I calculated the volume per atom and density of 10 crystals that contain hafnium with PBE, using VASP, and the values are collected below.

\begin{tabular}{lrrr}
\hline
crystal & structure & volume per atom (Å³) & density (g/cm³) \\
\hline
Hf5Al2C3 & R-3m & 15.91 & 10.3 \\
Hf2V2SiGe & P4mm & 16.32 & 9.5 \\
Zr2HfS6 & Immm & 20.32 & 5.0 \\
ZrHf2SnSe8 & P1 & 23.89 & 6.9 \\
Zr3Hf3N8 & Imm2 & 13.52 & 8.1 \\
HfTaNb2Si4 & Pmm2 & 16.40 & 8.3 \\
Hf3TiO8 & Pmm2 & 11.04 & 8.9 \\
Hf2WSiO8 & I-4m2 & 11.99 & 8.0 \\
ZrHfTi2O8 & I-4 & 10.90 & 6.3 \\
Zr2HfTiN4 & P2/m & 11.43 & 8.4 \\
\hline
\end{tabular}

The density ranges from 5.0 g/cm³ for Zr2HfS6 to 10.3 g/cm³ for Hf5Al2C3. There is no clear pattern connecting the volume per atom with the density in these data. Throughout, density means mean atomic mass over volume per atom. In u and Å³, the factor 1.6605 converts the result to g/cm³. The mean density is 6.9 g/cm³ for the 5 crystals that contain zirconium and 9.0 g/cm³ for the remaining ones.